For each of the 9 sheets that contain selenium below, the effective electron mass and mean nearest-neighbour distance were calculated with PBE+D3(BJ), using GPAW 26.7.0.

| crystal | form | electron mass (mₑ) | mean nearest-neighbour distance (Å) |
|---|---|---|---|
| Bi2Te2Se | single layer | 0.1 | 3.014 |
| In6TeSe4S | 2 layers | 0.2 | 2.679 |
| In4TeSe2S | 2 layers | 0.2 | 2.638 |
| In2SeS | 2 layers | 0.2 | 2.593 |
| ScInSe3 | single layer | 0.2 | 2.584 |
| WMoTeSe3 | single layer | 0.5 | 2.560 |
| As4Se3S3 | 2 layers | 0.2 | 2.443 |
| GeAsSe | 2 layers | 0.5 | 2.412 |
| Cu2WSe2S2 | 2 layers | 1.3 | 2.298 |

Where the effective electron mass is larger, the mean nearest-neighbour distance is usually smaller, although the relation is not strict. The tendency does not hold for WMoTeSe3 and As4Se3S3. Although WMoTeSe3 has a larger effective electron mass (0.5 mₑ, against 0.2 mₑ for As4Se3S3), its mean nearest-neighbour distance of 2.560 Å is larger than the 2.443 Å of As4Se3S3. The mean nearest-neighbour distance ranges from 2.298 Å for Cu2WSe2S2 to 3.014 Å for Bi2Te2Se.